**Calculated minimum direct gap and mean nearest-neighbour distance of sheets that contain molybdenum**

Calculations with PBEsol, carried out in VASP, provide the minimum direct gap and mean nearest-neighbour distance of the 8 sheets that contain molybdenum listed below.

| crystal | minimum direct gap (eV) | mean nearest-neighbour distance (Å) |
|---|---|---|
| CdMoSeO6 | 3.46 | 1.8104 |
| ZnMoTeO6 | 3.18 | 1.8574 |
| Cu2MoS4 | 1.68 | 2.2437 |
| W3MoS8 | 1.85 | 2.3967 |
| W3MoSeS7 | 1.78 | 2.4053 |
| W2MoSe3S3 | 1.70 | 2.4345 |
| HfMoSnS6 | 0.27 | 2.4487 |
| Mo2Te3Se | 1.24 | 2.6133 |

As a rule, though not without exceptions, the crystals with the larger minimum direct gap are those with the smaller mean nearest-neighbour distance. The tendency is not followed by W3MoSeS7 and Cu2MoS4. Here W3MoSeS7 has the larger minimum direct gap, 1.78 eV compared with 1.68 eV, while its mean nearest-neighbour distance of 2.4053 Å is larger than the value of 2.2437 Å for Cu2MoS4. The largest mean nearest-neighbour distance in the table belongs to Mo2Te3Se (2.6133 Å). The smallest belongs to CdMoSeO6 (1.8104 Å).